Calculated density of states near the Fermi level and work function for films that contain nitrogen

For 12 films that contain nitrogen, the table gives the density of states near the Fermi level and work function as calculated with LDA in SIESTA 5.4.2. The crystal structures were relaxed beforehand with PBEsol, a different method from the one used for these values.

\begin{tabular}{lrrrr}
\hline
crystal & crystal structure & film & DOS within 0.2 eV of the Fermi level (states/eV per atom) & work function (eV) \\
\hline
ZrHfNbN3(010) & Imm2 & 6.7 Å & 0.32 & 2.6 \\
Zr2N(100) & rutile & 8.1 Å & 1.04 & 2.8 \\
HfTiN2(010) & C2/m & 9.3 Å & 0.36 & 3.0 \\
Hf2CN(010) & Pmmn & 9.1 Å & 0.15 & 3.0 \\
Ti4NbN5(001) & Immm & 7.5 Å & 0.57 & 3.1 \\
TiMoN(110) & Imma & 7.4 Å & 0.69 & 3.3 \\
Ta2N(110) & I4\_1/amd & 6.2 Å & 0.83 & 3.5 \\
TaWN2(11-20) & P3m1 & 4.5 Å & 0.37 & 3.6 \\
Ti3CN2(10-10) & P-3m1 & 5.2 Å & 0.50 & 3.8 \\
CrN(11-20) & P6\_3/mmc & 4.0 Å & 0.76 & 4.6 \\
InBSbN(11-20) & R3m & 5.4 Å & 0.31 & 4.7 \\
WMoN2(10-10) & P-3m1 & 7.3 Å & 0.40 & 4.7 \\
\hline
\end{tabular}

At the top of the range of density of states near the Fermi level is Zr2N(100) with 1.04 states/eV per atom. At the bottom is Hf2CN(010) with 0.15 states/eV per atom. No clear connection between density of states near the Fermi level and work function appears among the crystals listed.